Each row is one of 13 crystals that contain calcium. The columns give the density, Poisson's ratio and Debye temperature. These are calculated values, obtained with PET-OMat-S in UPET.

| crystal | density (g/cm³) | Poisson's ratio | elastic Debye temperature (K) |
|---|---|---|---|
| CaTiGa4 (P6/mmm) | 5.4 | 0.28 | 299.6 |
| Ca2CoO3 (Immm) | 4.1 | 0.26 | 565.1 |
| Ca6PbBiN2 (Fm-3m) | 4.8 | 0.19 | 335.4 |
| Ca2PBr (R-3m) | 2.9 | 0.24 | 293.1 |
| CaCdPCl (Pmm2) | 3.7 | 0.26 | 279.2 |
| Ca2ZnPt (Amm2) | 5.7 | 0.30 | 216.8 |
| Ca2VPtO6 (C2/m) | 6.1 | 0.29 | 515.6 |
| CaPtB2O6 (R-3) | 5.3 | 0.32 | 449.2 |
| CaLaSn5Pb (Pmm2) | 7.2 | 0.32 | 178.8 |
| Ca4Bi2O (I4/mmm) | 5.2 | 0.23 | 257.3 |
| CaCoNiSn2 (I-4m2) | 6.4 | 0.44 | 144.6 |
| SrCaTi2O6 (Fm-3m) | 4.4 | 0.24 | 702.4 |
| CaCoNiGe2 (I-4m2) | 6.1 | 0.31 | 326.9 |

In most cases, the density is higher where the Poisson's ratio is higher. This is a tendency, not a rule. One exception is CaCdPCl. It has a higher Poisson's ratio than Ca4Bi2O (0.26 against 0.23), but its density is lower (3.7 g/cm³ against 5.2 g/cm³).